For 16 point defects in crystals that contain molybdenum, density of states near the Fermi level and defect formation energy were calculated with PBE using VASP 6.6.1. The results are listed below.

| crystal | crystal structure | defect | DOS within 0.4 eV of the Fermi level (states/eV per atom) | defect formation energy (eV) |
|---|---|---|---|---|
| Al2Mo | P4/mmm | Al-on-Mo antisite, cell of 36 atoms | 0.41 | -0.465 |
| Al5CuWMo | P4/mmm | Al vacancy (next to 6 Al, 2 Cu, 2 Mo and 2 W), cell of 31 atoms | 0.36 | 2.936 |
| TaMoCN | P3m1 | N vacancy, cell of 35 atoms | 0.39 | 2.776 |
| WMoSi3Ge | P2_1/m | Si-on-W antisite, cell of 24 atoms | 0.33 | 4.327 |
| TaMoN2 | Pmm2 | Mo vacancy, cell of 31 atoms | 0.27 | -0.508 |
| ZrMoSi | Fmmm | Si vacancy, cell of 23 atoms | 0.78 | 3.136 |
| W3Mo | Cmmm | Mo vacancy, cell of 35 atoms | 0.53 | 3.180 |
| W2Mo | P-3m1 | Mo-on-W antisite, cell of 27 atoms | 0.54 | -0.017 |
| VMoN2 | P-3m1 | V-on-Mo antisite, cell of 36 atoms | 0.47 | -1.206 |
| TiTaMo4 | Amm2 | Mo vacancy (next to 4 Mo, 2 Ta and 2 Ti), cell of 35 atoms | 0.78 | 3.034 |
| MoSi2C3 | P3m1 | Si vacancy (site 2 of 2), cell of 23 atoms | 0.31 | 4.728 |
| Ti2Mo2CN | I-4m2 | Mo interstitial, cell of 31 atoms | 0.60 | 3.681 |
| W3MoN4 | Cm | W vacancy (site 2 of 3), cell of 23 atoms | 0.42 | -2.266 |
| CoRu2Mo | P4/mmm | Co vacancy, cell of 31 atoms | 0.96 | 2.596 |
| TiMoN2 | P-3m1 | Ti-on-Mo antisite, +0.5% biaxial strain in the (0001) plane, cell of 36 atoms | 0.44 | -1.825 |
| Ta5MoN6 | P-31m | Ta vacancy (site 1 of 3), cell of 35 atoms | 0.31 | 1.654 |

Knowing defect formation energy gives no clear indication of density of states near the Fermi level for these crystals. The Co vacancy in CoRu2Mo has the highest density of states near the Fermi level, 0.96 states/eV per atom, and the Mo vacancy in TaMoN2 the lowest, 0.27 states/eV per atom.